The values below are calculated, not measured. They give the Young's modulus and mean nearest-neighbour distance of 10 crystals of space group Cc, from SevenNet-l3i5 runs in SevenNet 0.13.0. Unlike the other columns, the mean atomic mass follows directly from the formula.

| crystal | Young's modulus (GPa) | mean atomic mass (u) | mean nearest-neighbour distance (Å) |
|---|---|---|---|
| GeCO4 | 81.15 | 25 | 1.456 |
| GeCN2O | 210.14 | 26 | 1.512 |
| TiSiN2O | 113.72 | 24 | 1.720 |
| HfSiN2O | 133.31 | 50 | 1.735 |
| LaScBe2O5 | 131.88 | 31 | 1.745 |
| HfTiN2O | 221.49 | 54 | 1.967 |
| GaCuSeS | 68.06 | 61 | 2.339 |
| ZrSiN2O | 120.44 | 33 | 1.743 |
| Mg2SiGeO6 | 131.72 | 25 | 1.757 |
| AlGaPbO4 | 82.72 | 53 | 1.865 |

HfTiN2O has the highest Young's modulus in the table, 221.49 GPa. GaCuSeS has the lowest, 68.06 GPa. No clear pattern connects the mean nearest-neighbour distance with the Young's modulus in this table. The Young's modulus averages 159.82 GPa over the 5 crystals that contain nitrogen. Over the other crystals it averages 99.11 GPa.